**Elastic constant C12, density of states near the Fermi level and transverse speed of sound of crystals that contain ruthenium**

For each of 17 crystals that contain ruthenium, the elastic constant C12, density of states near the Fermi level and transverse speed of sound were calculated using r2SCAN as implemented in GPAW 26.7.0, and the results are collected in the following table.

```
crystal     structure  C12 (GPa)  DOS within 0.2 eV of the Fermi level (states/eV per atom)  transverse speed of sound (km/s)
AlRu        CsCl type     159.48                                                        0.8                              3.82
NbAlRu2       Heusler     152.27                                                        0.0                              3.82
TiRu        CsCl type     118.51                                                        0.2                              3.71
Ru3W       Cu3Au type     251.68                                                        0.9                              3.50
CoRu2W         P4/mmm     207.38                                                        0.8                              3.49
NbCoRu2        P4/mmm     205.47                                                        1.1                              3.45
NbRu3      Cu3Au type     226.70                                                        1.1                              3.45
Ni3Ru      Cu3Au type     213.47                                                        1.7                              3.20
GaRu        CsCl type     175.09                                                        0.8                              3.14
TaRu3      Cu3Au type     234.34                                                        1.1                              3.13
AlRu2Mo       Heusler     218.09                                                        0.9                              3.10
ZrRu        CsCl type     108.18                                                        0.3                              3.07
Al2Ru    antifluorite     105.31                                                        0.4                              2.90
HfRu        CsCl type     110.33                                                        0.2                              2.80
LiRu2W        Heusler     171.41                                                        0.7                              2.77
NbRu           P4/mmm     206.88                                                        1.1                              2.40
GaRu3      Cu3Au type     244.91                                                        1.4                              2.09
```

As a rule, though not in every case, the density of states near the Fermi level is higher for crystals whose elastic constant C12 is higher. Ru3W and Ni3Ru depart from this trend: Ru3W has the higher elastic constant C12 (251.68 GPa against 213.47 GPa), yet its density of states near the Fermi level is lower (0.9 states/eV per atom against 1.7 states/eV per atom). NbAlRu2 and Al2Ru also run counter to the trend: although the elastic constant C12 of NbAlRu2 is higher (152.27 GPa compared with 105.31 GPa), its density of states near the Fermi level, at 0.0 states/eV per atom, is lower than that of Al2Ru, at 0.4 states/eV per atom. The elastic constant C12 ranges from 105.31 GPa for Al2Ru to 251.68 GPa for Ru3W.